Calculations with LDA in GPAW 26.7.0 gave the densities of states near the Fermi level of 15 crystals that contain indium. The table shows the results. Before these calculations, the structures were relaxed with a different method, PBEsol. The column for mean atomic mass does not come from the calculations. It is taken from the formula.

```
crystal,DOS within 0.2 eV of the Fermi level (states/eV per atom),mean atomic mass (u)
GaIn2Sb3 (P3m1),0.033,111
InGeSbS4 (I-4m2),0.111,62
In2AsN (P3m1),0.200,80
AlInSbN (P3m1),0.245,69
AlIn2Sb2N (I-4m2),0.318,86
In4Cu3Au (P3m1),0.356,106
GaIn2AuP4 (Pmm2),0.366,78
In2Ag2Sn (Cm),0.367,113
InCu (CsCl type),0.386,89
In2Cd (I4/mmm),0.422,114
InAuPdSn (P3m1),0.507,134
AlInAu2Sb4 (P222),0.508,128
Zr2InAu2 (P4/mbm),0.606,138
InSb (rock salt),0.632,118
GaInNiTe4 (I-4),0.808,108
```

There is a trend between the mean atomic mass and the density of states near the Fermi level. Crystals with a higher mean atomic mass mostly show a higher density of states near the Fermi level. GaIn2Sb3 and GaIn2AuP4 break the pattern. The mean atomic mass is 111 u for GaIn2Sb3 and 78 u for GaIn2AuP4. The density of states near the Fermi level is 0.033 states/eV per atom for GaIn2Sb3 and 0.366 states/eV per atom for GaIn2AuP4, so that of GaIn2Sb3 is lower. Compare GaIn2Sb3 and In2Ag2Sn. Their mean atomic mass is almost equal, at 111 u and 113 u. Their density of states near the Fermi level differs, at 0.033 states/eV per atom and 0.367 states/eV per atom. The lowest density of states near the Fermi level belongs to GaIn2Sb3 (0.033 states/eV per atom). The highest belongs to GaInNiTe4 (0.808 states/eV per atom). These calculations do not show whether all of these crystals can be made. Some exist only on paper.